# Mean nearest-neighbour distance and density of crystals of two elements

We ran AM05 calculations in VASP for 14 crystals of two elements. The table shows the resulting mean nearest-neighbour distance and density.

| crystal | mean nearest-neighbour distance (Å) | density (g/cm³) |
|---|---|---|
| CaO (rock salt) | 2.391 | 3.408 |
| TiAl3 (I4/mmm) | 2.697 | 3.440 |
| FeSi3 (Fm-3m) | 2.492 | 4.880 |
| ScCo (CsCl type) | 2.661 | 5.939 |
| Cr2Al (I4/mmm) | 2.432 | 5.959 |
| MnN (rock salt) | 2.022 | 6.925 |
| Ga12Mo (Im-3) | 2.738 | 7.266 |
| Ni2Si (P6_3/mmc) | 2.304 | 7.625 |
| V3Pd (Cu3Au type) | 2.670 | 7.995 |
| YNi3 (Cu3Au type) | 2.682 | 8.062 |
| In3Fe (P4_2/mnm) | 2.594 | 8.148 |
| HfO2 (Pca2_1) | 2.053 | 10.706 |
| Pd2Ge (P6_3/mmc) | 2.566 | 10.857 |
| YPt5 (P6/mmm) | 2.715 | 16.727 |

The density ranges from 3.408 g/cm³ for CaO to 16.727 g/cm³ for YPt5. Sorting by mean nearest-neighbour distance does not bring any clear order into the density. Compare Ga12Mo and YPt5. The mean nearest-neighbour distance is almost equal (2.738 Å and 2.715 Å). The density is clearly different (7.266 g/cm³ and 16.727 g/cm³).